Computed volume per atom and maximum zone-centre phonon frequency without LO shift for crystals that contain selenium

The volume per atom and maximum zone-centre phonon frequency without LO shift of 13 crystals that contain selenium fill the table below. None of these numbers is measured. The unnamed code computes them all with r2SCAN.

| crystal | structure | volume per atom (Å³) | max. phonon at Γ, no LO shift (cm⁻¹) |
|---|---|---|---|
| Ba5SeS4 | C2/m | 33.846 | 214.06 |
| CdHgTeSe | R3m | 32.305 | 157.86 |
| Sn3Te2Se | P-3m1 | 30.561 | 141.02 |
| Cd3TeSeS | P3m1 | 29.647 | 283.47 |
| BaSe3 | P-42_1m | 28.973 | 253.79 |
| Al2TeSeS | Cc | 27.320 | 458.71 |
| Na3NbSe4 | I-43m | 25.937 | 301.39 |
| BeCd2Se3 | Cc | 24.235 | 463.62 |
| MgTiSe3 | R-3 | 22.241 | 301.63 |
| AlCuSe2 | P6_3/mmc | 21.958 | 392.53 |
| AlAgSe2 | P3m1 | 21.407 | 361.85 |
| Zn2BeSe2S | P3m1 | 19.941 | 533.10 |
| Mg5SeS4 | C2/m | 18.179 | 320.59 |

Ba5SeS4 has the largest volume per atom in the table, 33.846 Å³, while Mg5SeS4 has the smallest, 18.179 Å³. Crystals with a larger volume per atom mostly have a lower maximum zone-centre phonon frequency without LO shift. The trend does not hold for BeCd2Se3 and Mg5SeS4. The volume per atom of BeCd2Se3 (24.235 Å³) exceeds that of Mg5SeS4 (18.179 Å³), while the maximum zone-centre phonon frequency without LO shift of BeCd2Se3 (463.62 cm⁻¹) is higher than the 320.59 cm⁻¹ of Mg5SeS4.